# Calculated density of states near the Fermi level and work function for films that contain copper

Each row is one of 16 films that contain copper. The columns give density of states near the Fermi level and work function. Every value was calculated with PBE, using GPAW. All crystal structures come from an earlier relaxation with PBEsol.

```
crystal           crystal structure                     film  DOS within 0.2 eV of the Fermi level (states/eV per atom)  work function (eV)
LiZr4CuPt2(110)                   –   9 Å, Li at the surface                                                      1.252                 3.8
CoCu3(111)               Cu3Au type                    4.1 Å                                                      1.134                 4.8
CoCuPt(11-20)                  P3m1                    6.6 Å                                                      1.038                 4.7
CoCuSn(11-20)              P6_3/mmc                    8.5 Å                                                      1.026                 4.4
Al2Co3Cu3(10-10)               R-3m                    4.7 Å                                                      0.758                 4.4
TaAlCuIr(110)                     –   8 Å, Ta at the surface                                                      0.629                 4.3
TiAlCuIr(110)                     –   8 Å, Ti at the surface                                                      0.622                 4.2
CuPt(11-20)                    R-3m                    9.5 Å                                                      0.568                 4.8
NiCuAgSn(100)                Pmn2_1                    8.7 Å                                                      0.470                 4.5
Al2Cu3(001)                    C2/m                    4.2 Å                                                      0.444                 4.3
Cu2Pt(100)                   I4/mmm                    6.9 Å                                                      0.443                 4.5
Al9Cu7Ru2(10-10)                  –   7 Å, Ru at the surface                                                      0.442                 4.2
ZnCu(11-20)                    R-3m                    3.9 Å                                                      0.437                 4.0
Al2CuIr(110)                      –   8 Å, Al at the surface                                                      0.422                 4.8
Al4In2Cu3(110)                    –  12 Å, In at the surface                                                      0.332                 4.2
Cu2AgSn(100)                      –   9 Å, Sn at the surface                                                      0.298                 4.5
```

The work function and the density of states near the Fermi level show no clear relation in this table. The density of states near the Fermi level spans from 0.298 states/eV per atom for Cu2AgSn(100) to 1.252 states/eV per atom for LiZr4CuPt2(110). Of the crystals listed, 4 contain cobalt. On average, their density of states near the Fermi level is 0.989 states/eV per atom. For the others it is 0.530 states/eV per atom.